**Properties of crystals that contain scandium: minimum direct gap and effective hole mass**

The table below gives the minimum direct gap and effective hole mass of 8 crystals that contain scandium, all calculated with LDA in Quantum ESPRESSO 7.5. The geometries were taken from an earlier relaxation with r2SCAN.

\begin{tabular}{lrr}
\hline
crystal & minimum direct gap (eV) & hole mass (mₑ) \\
\hline
MgScGaO4 (R3m) & 3.285 & 1.5 \\
ScIn3N4 (P3m1) & 0.548 & 0.3 \\
ScAl2B5P8 (Cm) & 0.354 & 0.3 \\
Sc5Al3N8 (P3m1) & 1.804 & 0.4 \\
LaScB2O6 (R-3) & 4.617 & 1.8 \\
ScInN2 (R3m) & 1.284 & 0.9 \\
ScTaO4 (I-4m2) & 2.976 & 1.9 \\
YScGaN3 (P3m1) & 1.695 & 0.6 \\
\hline
\end{tabular}

A larger effective hole mass generally goes with a larger minimum direct gap in this table, with some exceptions. One exception is ScInN2: its effective hole mass of 0.9 mₑ is larger than the 0.4 mₑ of Sc5Al3N8, but its minimum direct gap, 1.284 eV, is smaller than that of Sc5Al3N8, 1.804 eV. No crystal in the table exceeds the minimum direct gap of LaScB2O6, which is 4.617 eV, and none falls below that of ScAl2B5P8, which is 0.354 eV. Among the entries, 3 crystals contain oxygen. Their mean minimum direct gap is 3.626 eV, while that of the others is 1.137 eV.